## Table of band gaps for crystals that contain indium

Calculations with PBE+D3, run in GPAW, provide the band gaps of the 8 crystals that contain indium below. The crystal structures come from an earlier relaxation with a different method, PBEsol. The formula of each crystal fixes its mean atomic mass, so this column is not a calculated result.

```
crystal,mean atomic mass (u),band gap (eV)
Al5In3O12 (P1),33.6,2.878
AlGaInP3 (P3m1),50.7,1.182
GaInN2 (Pmc2_1),53.1,0.573
GaInP2 (P3m1),61.6,0.724
In3AsP2 (Imm2),80.2,0.302
Al2In4Sb3P3 (Cm),81.0,0.184
In4Sb3As (P3m1),112.4,0.000
InPb (C2/m),161.0,0.000
```

As a rule, the mean atomic mass is lower where the band gap is larger, with some exceptions. Compared with GaInN2, GaInP2 has a larger band gap (0.724 eV against 0.573 eV) and still a mean atomic mass that is higher (61.6 u against 53.1 u). A mean band gap of 1.415 eV holds for the 3 crystals that contain aluminium, against 0.320 eV for the rest.

Measured band gaps are usually larger than those that PBE+D3 gives.